This memo covers 12 crystals that contain selenium. For each one the table gives the density and band gap, calculated with r2SCAN in VASP.

| crystal | density (g/cm³) | band gap (eV) |
|---|---|---|
| ZnAlGaSe4 (I-4) | 4.7 | 2.53 |
| Na3SbSeS3 (R3m) | 3.2 | 2.13 |
| Al2GaCd3As3Se3 (Cm) | 5.0 | 1.31 |
| Mg3Cd3Te5Se (P3m1) | 4.7 | 1.20 |
| ZrHfSi2Se8 (C222) | 5.0 | 0.74 |
| SnPb2Te2Se (Cm) | 7.4 | 0.65 |
| SnPb3Se4 (Pmm2) | 7.5 | 0.27 |
| WSe2 (P4_2/mnm) | 8.8 | 0.00 |
| Hg2SeS (Pmmn) | 9.5 | 0.00 |
| PdSe2 (Pnnm) | 7.0 | 0.00 |
| Ge2SnSe3 (P4/mmm) | 5.8 | 0.00 |
| Cd3SnTe2Se2 (C2/m) | 6.8 | 0.00 |

Of all entries, Hg2SeS shows the highest density (9.5 g/cm³), while Na3SbSeS3 shows the lowest density (3.2 g/cm³). In general, a larger band gap goes with a lower density in this set, with some exceptions. Not every crystal fits. Compared with Ge2SnSe3, SnPb2Te2Se has a larger band gap (0.65 eV versus 0.00 eV) but a higher density (7.4 g/cm³ versus 5.8 g/cm³).